The work function and density of states near the Fermi level of films with (110) faces

I ran PBEsol calculations in GPAW 26.7.0 for 18 films with (110) faces, and the table gives the work function and density of states near the Fermi level that came out of them. Before these calculations, I relaxed the crystal structures with PBE.

```
crystal	crystal structure	film	work function (eV)	DOS within 0.2 eV of the Fermi level (states/eV per atom)
Au(110)	fcc	13.2 Å	5.08	0.323
InAuPdPt(110)	Pmm2	9.5 Å	4.95	0.392
GaCo(110)	–	12 Å, Ga at the surface	4.92	0.598
AlPd(110)	CsCl type	8.7 Å	4.87	0.399
Nb(110)	bcc	7.0 Å	4.67	1.399
Mo(110)	bcc	11.2 Å	4.61	0.837
Al2Pt(110)	antifluorite	4.2 Å	4.57	0.796
TaSi2(110)	I4/mmm	9.3 Å	4.17	0.594
TiAl(110)	P4/mmm	14.0 Å	4.10	0.995
HfTiSi4(110)	F222	6.4 Å	4.09	0.466
ZrTiSi4(110)	F222	8.6 Å	4.04	0.634
LiMg2Ag(110)	Heusler	9.4 Å	3.93	0.421
TaVC2(110)	P4/mmm	6.5 Å	3.92	0.655
Ti2Ag(110)	I4/mmm	10.4 Å	3.92	1.505
ScAg(110)	CsCl type	14.6 Å	3.69	1.044
HfC(110)	–	10 Å, Hf at the surface	3.60	0.307
ZrHf2C3(110)	–	10 Å, Zr at the surface	3.37	0.330
ZrS(110)	–	8 Å, S at the surface	3.16	0.547
```

In this table I see no clear relation between the work function and the density of states near the Fermi level. A similar work function does not guarantee a similar density of states near the Fermi level. LiMg2Ag(110) has 3.93 eV and Ti2Ag(110) has 3.92 eV, but their densities of states near the Fermi level are 0.421 states/eV per atom and 1.505 states/eV per atom.